**Films that contain germanium: calculated surface energy and mean nearest-neighbour distance**

Calculations with rigid-ion Morse in LAMMPS 22 Jul 2025 supply the surface energy and mean nearest-neighbour distance of the 10 films that contain germanium gathered in the following table.

| crystal | crystal structure | film | surface energy (J/m²) | mean nearest-neighbour distance (Å) |
|---|---|---|---|---|
| Si3GeO8(010) | Immm | 9.1 Å | 1.96 | 1.734 |
| SiGeO4(010) | Cmmm | 15.5 Å | 1.89 | 1.794 |
| TiGeO4(100) | I-4m2 | 3.7 Å | 1.65 | 1.808 |
| ZrSiGe2O8(100) | Cmmm | 9.3 Å | 1.87 | 1.815 |
| SiGeSn2O8(100) | Cmm2 | 9.6 Å | 1.75 | 1.828 |
| CaLi2GeO4(100) | I-42m | 5.1 Å | 1.09 | 1.838 |
| ZnGeO3(10-11) | R-3 | 16.5 Å | 1.86 | 1.841 |
| ZrGeO4(100) | I-4m2 | 3.8 Å | 1.71 | 1.845 |
| Mg2Ge3O8(100) | C2/m | 14.6 Å | 0.94 | 1.865 |
| BaGeO3(001) | P2_12_12_1 | 19.3 Å | 0.49 | 1.892 |

The mean nearest-neighbour distance ranges from 1.734 Å for Si3GeO8(010) to 1.892 Å for BaGeO3(001). Broadly, the surface energy and the mean nearest-neighbour distance move in opposite directions, with some exceptions. For ZnGeO3(10-11), the surface energy of 1.86 J/m² exceeds the 1.65 J/m² of TiGeO4(100), yet its mean nearest-neighbour distance is larger, 1.841 Å against 1.808 Å, contrary to the trend.